## Calculated transverse speed of sound, Young's modulus and Poisson's ratio of elemental crystals

The following 11 elemental crystals are shown with transverse speed of sound, Young's modulus and Poisson's ratio. The calculations used PBE and were run in VASP 6.6.1.

```
crystal        transverse speed of sound (km/s)  Young's modulus (GPa)  Poisson's ratio
In (hcp)                                    0.7                     10            0.450
Au (hcp)                                    1.1                     65            0.420
Sr (fcc)                                    1.5                     16            0.281
W (Pm-3n)                                   2.7                    354            0.304
Ge (P6_3/mmc)                               2.9                    106            0.204
Fe (I4/mmm)                                 3.7                    295            0.243
Mn (fcc)                                    3.9                    326            0.305
Si (Cmcm)                                   4.7                    119            0.245
Si (diamond)                                5.2                    152            0.215
C (diamond)                                12.2                   1110            0.074
C (P6_3/mmc)                               12.3                   1121            0.070
```

The Young's modulus is highest for C (P6_3/mmc) (1121 GPa) and lowest for In (10 GPa). Most pairs of crystals follow one pattern. The one with the higher transverse speed of sound also has the higher Young's modulus. An exception is Si (Cmcm). It has a higher transverse speed of sound than W (4.7 km/s and 2.7 km/s), yet a lower Young's modulus (119 GPa and 354 GPa).